The values of electron affinity and minimum direct gap in the table come from BLYP calculations in SIESTA 5.4.2 on 7 films that contain arsenic. Before these calculations, we relax the crystal structures with PBE.

```
crystal            crystal structure    film  electron affinity (eV)  minimum direct gap (eV)
As2Te3(100)                     C2/m  20.9 Å                    3.85                      0.7
Ga2InSb2As(11-20)               P3m1   4.4 Å                    3.39                      1.5
Al2Ga3AsP4(11-20)                R3m   7.9 Å                    3.62                      1.7
Ga2InAsP2(100)                  Imm2   4.0 Å                    3.13                      1.9
Ga3SbAs2(100)                  I-4m2   8.4 Å                    3.70                      0.6
LaAsO3(001)                   P2_1/m  12.1 Å                    1.94                      3.0
Ga5Sb2As2P(100)                 Imm2   4.2 Å                    3.38                      1.6
```

A larger electron affinity tends to go with a smaller minimum direct gap in this set. An exception is As2Te3(100), whose electron affinity of 3.85 eV is larger than that of Ga3SbAs2(100) (3.70 eV), while its minimum direct gap, 0.7 eV, is larger than that of Ga3SbAs2(100), 0.6 eV. As2Te3(100) shows the largest electron affinity in the table (3.85 eV), while LaAsO3(001) shows the smallest (1.94 eV).